### Table of crystals of space group Pm-3m with formation energy, mean nearest-neighbour distance and density of states near the Fermi level

Here we collect formation energy, mean nearest-neighbour distance and density of states near the Fermi level of 7 crystals of space group Pm-3m, each value calculated with AM05 using Quantum ESPRESSO.

```
crystal   formation energy (eV/atom)  mean nearest-neighbour distance (Å)  DOS within 0.2 eV of the Fermi level (states/eV per atom)
Zn4TeSe3                     −0.3016                                 2.69                                                       0.38
Cd4TeSe3                     −0.3854                                 2.87                                                       0.30
Sc3GeSn                      −0.4194                                 2.68                                                       0.57
Sc3SnC                       −0.8400                                 2.43                                                       0.48
Hf3CdN4                      −1.2292                                 2.27                                                       0.16
Hf3CuN4                      −1.3230                                 2.22                                                       0.29
MgHf3N4                      −1.7091                                 2.23                                                       0.15
```

The table shows the density of states near the Fermi level mostly following the formation energy: higher formation energy, higher density of states near the Fermi level. Not every pair follows the pattern. For Zn4TeSe3 and Sc3GeSn, the formation energies are −0.3016 eV/atom and −0.4194 eV/atom, so Zn4TeSe3 has the higher formation energy, yet the densities of states near the Fermi level are 0.38 states/eV per atom and 0.57 states/eV per atom, and the density of states near the Fermi level of Zn4TeSe3 is the lower one. Likewise, the comparison of Cd4TeSe3 with Sc3SnC runs against the tendency. Cd4TeSe3 has the higher formation energy, −0.3854 eV/atom compared with −0.8400 eV/atom, but its density of states near the Fermi level of 0.30 states/eV per atom is lower than the 0.48 states/eV per atom we compute for Sc3SnC.